### Values of effective hole mass, density and minimum direct gap across crystals of 5 elements

What follows are 10 crystals of 5 elements with their effective hole mass, density and minimum direct gap. Every value comes from our own PBEsol calculations in VASP 6.6.1.

| crystal | structure | hole mass (mₑ) | density (g/cm³) | minimum direct gap (eV) |
|---|---|---|---|---|
| Rb2Hf2Au2PN3 | Fmm2 | 0.39 | 6.701 | 0.68 |
| SrZr2Nb2Pb2O12 | R-3m | 1.54 | 6.662 | 2.21 |
| SrZrSnPbO6 | P4/mmm | 1.47 | 7.211 | 2.31 |
| Na2Li2Ta3NbO12 | R3 | 2.56 | 6.511 | 3.22 |
| ZrTiSnPbO6 | Imm2 | 0.55 | 6.972 | 2.13 |
| MgZn2GaInO6 | Pm | 0.86 | 5.529 | 0.89 |
| RbCdH2I3O | Cc | 0.81 | 4.150 | 2.60 |
| MgCdCu4Si2Se8 | Pm | 0.28 | 5.132 | 0.59 |
| Li4TaV2BiO12 | R3 | 1.61 | 5.829 | 1.53 |
| BaSrWMoO8 | I-4 | 2.67 | 5.676 | 3.96 |

There is a rough trend in the table: a larger effective hole mass mostly comes with a larger minimum direct gap. An exception to watch for is Li4TaV2BiO12. Its effective hole mass of 1.61 mₑ is above the 0.81 mₑ of RbCdH2I3O, and still its minimum direct gap (1.53 eV) is smaller than that of RbCdH2I3O (2.60 eV).